VASP calculations at the PBE level gave the volume per atom and Debye temperature of the 7 crystals of four elements listed here.

```
crystal              volume per atom (Å³)  elastic Debye temperature (K)
Ca6BiSbN2 (Fm-3m)                   23.45                         384.81
CaTi2PbO6 (Pmm2)                    13.57                         378.92
Ga4SbAsP2 (P-42m)                   23.68                         337.80
Mg2Zn2TeS3 (Amm2)                   23.96                         290.15
BaLiPdH3 (P6_3/mmc)                 14.97                         254.46
K5PS4Cl2 (Amm2)                     32.14                         195.13
CdHgTeS (Pmm2)                      31.20                         155.08
```

The largest volume per atom belongs to K5PS4Cl2, the smallest to CaTi2PbO6. Crystals with a larger volume per atom mostly have a lower Debye temperature. Ga4SbAsP2 runs against this: its volume per atom is larger than that of BaLiPdH3 (23.68 Å³ against 14.97 Å³), but its Debye temperature is higher (337.80 K against 254.46 K). The volume per atom averages 29.10 Å³ over the 3 crystals that contain sulfur and 18.92 Å³ over all others.